# Outward shift of the neighbours, defect formation energy and maximum shift of a host atom for a set of point defects in crystals that contain strontium

Listed below are the calculated outward shift of the neighbours, defect formation energy and maximum shift of a host atom of 12 point defects in crystals that contain strontium. The calculations were done with SevenNet-l3i5 in SevenNet 0.13.0.

\begin{tabular}{lrrrrr}
\hline
crystal & crystal structure & defect & mean outward shift of neighbours (Å) & defect formation energy (eV) & max. shift of a host atom (Å) \\
\hline
SrFe2As2 & I4/mmm & As vacancy, cell of 24 atoms & -0.2 & 2.8 & 0.234 \\
SrNi2As2 & I4/mmm & Ni vacancy, +1.2\% biaxial strain in the (001) plane, cell of 24 atoms & -0.1 & 0.7 & 0.075 \\
BaSrNb2O6 & P4/mmm & Ba-on-Nb antisite, cell of 30 atoms & 0.3 & 1.8 & 0.976 \\
NaSr2LaTi4O12 & P-42m & Ti vacancy, cell of 39 atoms & 0.1 & 14.2 & 0.283 \\
BaSrIn2O5 & Cc & In vacancy (4-fold site), cell of 35 atoms & 0.5 & 6.4 & 1.255 \\
SrSe2 & I4/mcm & Sr vacancy, cell of 23 atoms & 0.1 & 0.4 & 0.163 \\
BaSr7Ti8O24 & Pm-3m & O vacancy (site 1 of 2), cell of 39 atoms & 0.1 & 5.0 & 0.255 \\
Sr3CaHF7 & Amm2 & F vacancy (site 4 of 5), cell of 23 atoms & 0.0 & 6.1 & 0.234 \\
BaSrHfTiO6 & F-43m & Ba vacancy, cell of 39 atoms & 0.1 & 8.0 & 0.077 \\
SrSe & I4/mmm & Se vacancy, +3\% biaxial strain in the (001) plane, cell of 31 atoms & 0.1 & -0.4 & 0.158 \\
BaSrTi2O6 & Cm & Ti vacancy (site 1 of 2), cell of 29 atoms & 0.2 & 13.9 & 0.276 \\
Sr2PbO4 & Pbam & Sr vacancy, cell of 27 atoms & 0.2 & 7.3 & 0.420 \\
\hline
\end{tabular}

At the two ends of the range in maximum shift of a host atom are the In vacancy in BaSrIn2O5, with 1.255 Å, and the Ni vacancy in SrNi2As2, with 0.075 Å. In most cases, a larger outward shift of the neighbours goes together with a larger maximum shift of a host atom. A comparison of the Ba vacancy in BaSrHfTiO6 with the As vacancy in SrFe2As2 runs against this tendency: the Ba vacancy in BaSrHfTiO6 has a larger outward shift of the neighbours (0.1 Å against -0.2 Å), and yet its maximum shift of a host atom, 0.077 Å, is smaller than the 0.234 Å of the As vacancy in SrFe2As2. The Se vacancy in SrSe and the F vacancy in Sr3CaHF7 are likewise an exception, since the Se vacancy in SrSe has the larger outward shift of the neighbours, 0.1 Å compared with 0.0 Å, but a maximum shift of a host atom that is smaller: 0.158 Å compared with 0.234 Å. For the 5 crystals that contain barium, the mean maximum shift of a host atom comes to 0.568 Å. The other crystals give a mean of 0.224 Å.

The defects are neutral, and their energies refer to atoms exchanged with the pure elements.